# Computed Fermi velocity and density of states near the Fermi level of selected crystals of space group R-3m

For 14 crystals of space group R-3m, the Fermi velocity and density of states near the Fermi level were calculated with LAK using VASP, and the results are collected in the table below. Each crystal structure was first relaxed with r2SCAN, and the calculations were then performed on the relaxed structures.

| crystal | mean Fermi velocity (×10⁵ m/s) | DOS within 0.2 eV of the Fermi level (states/eV per atom) |
|---|---|---|
| NaHgBr2 | 1.730 | 1.008 |
| CuPdO2 | 2.942 | 0.788 |
| Nb2SiC | 4.753 | 0.580 |
| GaInBi2 | 9.606 | 0.564 |
| Nb2AlC | 4.303 | 0.561 |
| W2N | 3.883 | 0.558 |
| Hg2SeS | 4.657 | 0.449 |
| LiIn | 9.745 | 0.417 |
| TiNbC2 | 6.691 | 0.295 |
| In2TeO | 5.167 | 0.279 |
| TiTaC2 | 7.440 | 0.271 |
| ZrTaC2 | 8.059 | 0.258 |
| LiMoO2 | 6.731 | 0.247 |
| In2PTe | 11.717 | 0.203 |

In2PTe has the highest Fermi velocity in the table, at 11.717 ×10⁵ m/s, whereas the lowest Fermi velocity belongs to NaHgBr2, at 1.730 ×10⁵ m/s. As the density of states near the Fermi level becomes higher, the Fermi velocity mostly becomes lower, with some exceptions. The trend does not hold everywhere. Compare GaInBi2 and In2TeO, with a density of states near the Fermi level of 0.564 states/eV per atom and 0.279 states/eV per atom respectively. Although GaInBi2 has the higher density of states near the Fermi level, its Fermi velocity of 9.606 ×10⁵ m/s is higher than the 5.167 ×10⁵ m/s found for In2TeO. Although the density of states near the Fermi level of GaInBi2 (0.564 states/eV per atom) is almost equal to that of W2N (0.558 states/eV per atom), their Fermi velocities differ clearly, at 9.606 ×10⁵ m/s and 3.883 ×10⁵ m/s.